## Calculated electron affinity, ionisation energy and minimum direct gap of films with (11-20) faces

For 7 films with (11-20) faces, the electron affinity, ionisation energy and minimum direct gap were calculated with PBEsol+D3(BJ), using SIESTA 5.4.2, and the results are collected in the following table. All structures used here had been relaxed beforehand, with r2SCAN.

```
crystal	crystal structure	film	electron affinity (eV)	ionisation energy (eV)	minimum direct gap (eV)
AlIn2P2N(11-20)	P3m1	5.8 Å	4.35	4.98	0.7
GaInS3(11-20)	R3c	9.5 Å	5.18	6.26	1.1
InCdSbS(11-20)	R3m	8.8 Å	3.76	5.06	1.3
Cd4HgS5(11-20)	R3m	8.3 Å	4.18	5.79	1.6
KIO3(11-20)	R3m	12.3 Å	3.04	5.97	2.9
Ge(11-20)	P6_3/mmc	4.0 Å, H-capped	2.39	5.34	3.3
MgSiO3(11-20)	R3c	7.3 Å	3.03	6.56	3.6
```

On the whole, a larger minimum direct gap is accompanied by a smaller electron affinity, though some exceptions occur. If GaInS3(11-20) is compared with AlIn2P2N(11-20), the tendency is seen to be reversed. The minimum direct gap of GaInS3(11-20) (1.1 eV) is larger than that of AlIn2P2N(11-20) (0.7 eV), whereas its electron affinity (5.18 eV) is larger than that of AlIn2P2N(11-20) (4.35 eV).

The largest minimum direct gap in the table is found for MgSiO3(11-20), at 3.6 eV, and the smallest minimum direct gap for AlIn2P2N(11-20), at 0.7 eV. A mean minimum direct gap of 1.0 eV is obtained for the 3 crystals that contain indium, and one of 2.9 eV for the rest.